The table lists the gap between filled and empty levels, maximum atomic spin moment and defect formation energy of 18 hydrogen interstitials, calculated with PBEsol in VASP.

```
crystal  crystal structure                                                                     defect  gap between filled and empty levels (eV)  max. spin moment of an atom (μB)  defect formation energy (eV)
V3Ga3N8                 Pm                                           H interstitial, cell of 29 atoms                                      0.00                              0.44                         −0.61
CrCuS2                 R3m                                           H interstitial, cell of 29 atoms                                      0.00                              2.80                          0.74
TiZn2O4             P4_322                                           H interstitial, cell of 29 atoms                                      0.00                              0.25                          1.06
LiMnO2                Fddd                                           H interstitial, cell of 33 atoms                                      0.06                              4.14                          1.13
MnSe             rock salt                                           H interstitial, cell of 29 atoms                                      0.17                              4.08                          1.21
KMgP                  Cmme  H interstitial, −4.5% biaxial strain in the (110) plane, cell of 25 atoms                                      0.10                              0.10                          1.48
Na3AuS2               R-3c                                           H interstitial, cell of 25 atoms                                      0.41                              0.20                          1.48
SrCu2S2             I4/mmm                                           H interstitial, cell of 46 atoms                                      0.00                              0.10                          1.52
NaYbS2                R-3m                                           H interstitial, cell of 29 atoms                                      0.38                              0.17                          1.86
Zr3TiO8              I-42m                                           H interstitial, cell of 25 atoms                                      0.08                              0.48                          1.87
Y2O3                  Ia-3                                           H interstitial, cell of 41 atoms                                      0.38                              0.14                          2.06
LaYH2O4                 Pm                                           H interstitial, cell of 33 atoms                                      0.97                              0.25                          2.12
K4NaCl5               I4/m                                           H interstitial, cell of 31 atoms                                      2.15                              0.33                          2.28
SrF2              fluorite                                           H interstitial, cell of 25 atoms                                      3.00                              0.35                          2.36
CaF2                I4/mmm  H interstitial, +1.5% biaxial strain in the (001) plane, cell of 25 atoms                                      2.88                              0.35                          2.47
GaAlN2              Pmc2_1                                           H interstitial, cell of 33 atoms                                      0.68                              0.27                          2.69
AlF3                  R-3c                                           H interstitial, cell of 33 atoms                                      3.53                              0.38                          2.69
MgO              rock salt                                           H interstitial, cell of 55 atoms                                      0.86                              0.27                          3.73
```

No clear connection between the defect formation energy and the maximum atomic spin moment can be seen here.

The defects considered carry no charge, and the reference for exchanged atoms is the pure elements.